Crystals that contain lutetium and their band gaps

The band gaps of 11 crystals that contain lutetium follow. They were calculated with GPAW, using LDA. The geometries come from an earlier relaxation with PBE. The mass column needs no calculation. The formula fixes it.

| crystal | structure | mean atomic mass (u) | band gap (eV) |
|---|---|---|---|
| LuTaSi2O8 | I-4 | 45.0 | 3.286 |
| LaLuAl2O6 | Imm2 | 46.4 | 4.364 |
| LuNbO4 | Cmmm | 55.3 | 2.178 |
| SrLuGaO4 | I4mm | 56.6 | 3.348 |
| LuCo3B2 | P6/mmm | 62.2 | 0.000 |
| Lu2TaNbO8 | P2 | 62.6 | 3.520 |
| Lu2Ge2O5 | P-3m1 | 63.9 | 0.764 |
| LuCo3P2 | P6/mmm | 69.0 | 0.000 |
| Lu3Ga5Ni | P-62m | 103.6 | 0.000 |
| Lu3PbS4 | Pm-3m | 107.5 | 0.000 |
| LuOs2Si2 | I4/mmm | 122.3 | 0.000 |

LuCo3B2 and Lu2TaNbO8 have nearly the same mean atomic mass: 62.2 u and 62.6 u. Their band gap differs clearly: 0.000 eV and 3.520 eV. The mean atomic mass and the band gap tend to move in opposite directions. A higher mean atomic mass usually comes with a smaller band gap. Not every pair fits. For Lu2TaNbO8 the mean atomic mass is 62.6 u and the band gap is 3.520 eV. For LuNbO4 they are 55.3 u and 2.178 eV. The band gap of Lu2TaNbO8 is larger, although its mean atomic mass is higher. Of the crystals listed, 6 contain oxygen. Mean band gap: 2.910 eV. Mean for the remainder: 0.000 eV.

Measured band gaps are usually larger than those from LDA.